Formation energy and Fermi velocity of crystals of space group P3m1 that contain phosphorus

Below are 12 crystals of space group P3m1 that contain phosphorus with their formation energy and Fermi velocity. I computed every value in GPAW 26.7.0 at the PBEsol level.

```
crystal  formation energy (eV/atom)  mean Fermi velocity (×10⁵ m/s)
VMnAsP                      -0.5343                            2.28
FeMoAsP                     -0.4218                            2.83
MnWAsP                      -0.2945                            3.48
FeMoSbP                     -0.2348                            2.19
ZnSiP2                      -0.1830                            3.83
GaInSbP                     -0.1683                            3.40
Hg2PCl                      -0.1580                            3.85
CdSnP2                      -0.0136                            2.99
MnSnPN                       0.0599                            3.11
MnPbAsP                      0.1649                            3.76
BSbP2                        0.1877                            7.39
Pb2PH                        0.2298                            6.26
```

On the whole, a higher Fermi velocity goes with a higher formation energy in this table. Compare ZnSiP2 with MnSnPN. With 3.83 ×10⁵ m/s against 3.11 ×10⁵ m/s, ZnSiP2 has a higher Fermi velocity, yet its formation energy of -0.1830 eV/atom is lower than the 0.0599 eV/atom of MnSnPN. MnWAsP is a further exception when compared with CdSnP2. Its Fermi velocity of 3.48 ×10⁵ m/s is higher than the 2.99 ×10⁵ m/s of CdSnP2, and still its formation energy of -0.2945 eV/atom is lower than the -0.0136 eV/atom of CdSnP2. The 4 crystals that contain arsenic have a mean formation energy of -0.2714 eV/atom, the others one of -0.0350 eV/atom.